# Calculated elastic constant C12, volume per atom, shear modulus and density of crystals that contain germanium

This table gives elastic constant C12, volume per atom, shear modulus and density for 6 crystals that contain germanium. The values are not measured. They were calculated with optB88-vdW, using VASP 6.6.1.

| crystal | structure | C12 (GPa) | volume per atom (Å³) | shear modulus (GPa) | density (g/cm³) |
|---|---|---|---|---|---|
| GeTe | R3m | 19.64 | 28.5 | 23.1 | 5.84 |
| GeSn | zinc blende | 32.67 | 30.2 | 27.2 | 5.26 |
| GeCO4 | I-4 | 11.13 | 11.1 | 36.4 | 3.69 |
| SiGe | wurtzite | 39.12 | 21.8 | 55.8 | 3.83 |
| GeO2 | rutile | 176.92 | 9.8 | 120.1 | 5.90 |
| WSiGe | I4mm | 117.84 | 14.8 | 146.1 | 10.67 |

The highest elastic constant C12 in the table belongs to GeO2 (176.92 GPa), and the lowest to GeCO4 (11.13 GPa). When the crystals are compared by shear modulus, those with a higher shear modulus mostly also have a higher elastic constant C12. Compare GeCO4 and GeTe. GeCO4 has the higher shear modulus, 36.4 GPa against 23.1 GPa. Its elastic constant C12, however, is lower: 11.13 GPa against 19.64 GPa.